The table lists change in volume per atom, distance to the site's neighbours and density of states near the Fermi level for 8 point defects in crystals that contain aluminium, calculated at the HISS level with the unnamed code.

```
crystal,crystal structure,defect,change in volume (%),mean distance to neighbours (Å),DOS within 0.4 eV of the Fermi level (states/eV per atom)
AlCo,CsCl type,"Ge-doped, cell of 32 atoms",0.06,2.4001,0.313
AlP,NiAs type,4.17% Si,0.64,2.5739,0.082
Al,I4/mmm,3.12% Ru,-1.88,2.7419,0.311
AlRu,CsCl type,"Ta-doped, cell of 32 atoms",1.71,2.7573,0.330
TiAl3,I4/mmm,4.17% Hg,1.08,2.8042,0.300
Ba3Al3Ga2,P6_3/mmc,"In-doped, cell of 32 atoms",1.26,2.8462,0.321
NbAl3,I4/mmm,"Sn-doped, cell of 36 atoms",1.25,2.8650,0.097
Al2Cu,I4/mcm,6.25% Ni,-2.14,2.8740,0.258
```

Among these crystals, Al2Cu with 6.25% Ni shows the largest distance to the site's neighbours and Ge-doped AlCo the smallest, with 2.8740 Å and 2.4001 Å. Across the table, the density of states near the Fermi level gives little indication of the distance to the site's neighbours.